Calculated Fermi velocity, density of states near the Fermi level and lattice parameter a of crystals with the fluorite structure that contain hydrogen

This table gives the Fermi velocity, density of states near the Fermi level and lattice parameter a for 10 crystals with the fluorite structure that contain hydrogen. The values come from calculations with r2SCAN, done in VASP.

```
crystal	mean Fermi velocity (×10⁵ m/s)	DOS within 0.2 eV of the Fermi level (states/eV per atom)	a (Å)
TiH2	1.97	0.56	4.4102
TaH2	5.59	0.35	4.5159
NbH2	5.63	0.32	4.5452
ScH2	5.92	0.22	4.7712
ZrH2	2.67	0.44	4.7987
CdH2	4.32	0.26	5.0643
ErH2	0.55	2.18	5.1592
YH2	6.75	0.21	5.1983
TbH2	3.65	0.42	5.2556
LaH2	5.38	0.30	5.6610
```

The density of states near the Fermi level and the Fermi velocity tend to move in opposite directions. Where the density of states near the Fermi level is higher, the Fermi velocity is mostly lower. Compare TaH2 with CdH2. The density of states near the Fermi level is higher for TaH2 (0.35 states/eV per atom) than for CdH2 (0.26 states/eV per atom). Still, the Fermi velocity of TaH2 is higher, at 5.59 ×10⁵ m/s against 4.32 ×10⁵ m/s.